**Young's modulus and longitudinal speed of sound of crystals of space group Pm-3m**

This table lists 12 crystals of space group Pm-3m. For each one it gives the Young's modulus and longitudinal speed of sound. All values were calculated with rigid-ion Morse in LAMMPS.

\begin{tabular}{lrr}
\hline
crystal & Young's modulus (GPa) & longitudinal speed of sound (km/s) \\
\hline
Ba7CaSn8O24 & 228.31 & 6.290 \\
MnZn3O4 & 251.27 & 6.631 \\
Sr3MgO4 & 118.20 & 5.594 \\
BaMg3O4 & 136.22 & 6.204 \\
Sr3ZnO4 & 116.29 & 5.244 \\
Ca3ZnO4 & 178.27 & 7.361 \\
Ba3MgO4 & 83.43 & 4.375 \\
ZnNi3O4 & 290.99 & 7.104 \\
SrMg3O4 & 174.70 & 7.358 \\
Mg3ZnO4 & 258.80 & 8.346 \\
CaZn3O4 & 224.68 & 6.782 \\
MgNi3O4 & 279.54 & 7.530 \\
\hline
\end{tabular}

- Put the Young's modulus next to the longitudinal speed of sound. Mostly, when one goes up, so does the other.
- Here's an exception. The Young's modulus of Ba7CaSn8O24, 228.31 GPa, is higher than the 174.70 GPa of SrMg3O4. Even so, the longitudinal speed of sound of Ba7CaSn8O24 is lower: 6.290 km/s, where SrMg3O4 has 7.358 km/s.
- Put MnZn3O4 and Ca3ZnO4 side by side as well. Young's modulus: 251.27 GPa for MnZn3O4, 178.27 GPa for Ca3ZnO4. So MnZn3O4 is the one with the higher Young's modulus. Longitudinal speed of sound: 6.631 km/s for MnZn3O4, 7.361 km/s for Ca3ZnO4. Here the longitudinal speed of sound of MnZn3O4 is the lower one.
- Mean longitudinal speed of sound: 5.623 km/s for the 3 crystals that contain barium, 6.883 km/s for the others.
- Follow one element down its group: Mg3ZnO4 8.346 km/s, Ca3ZnO4 7.361 km/s, Sr3ZnO4 5.244 km/s. The longitudinal speed of sound decreases at every step.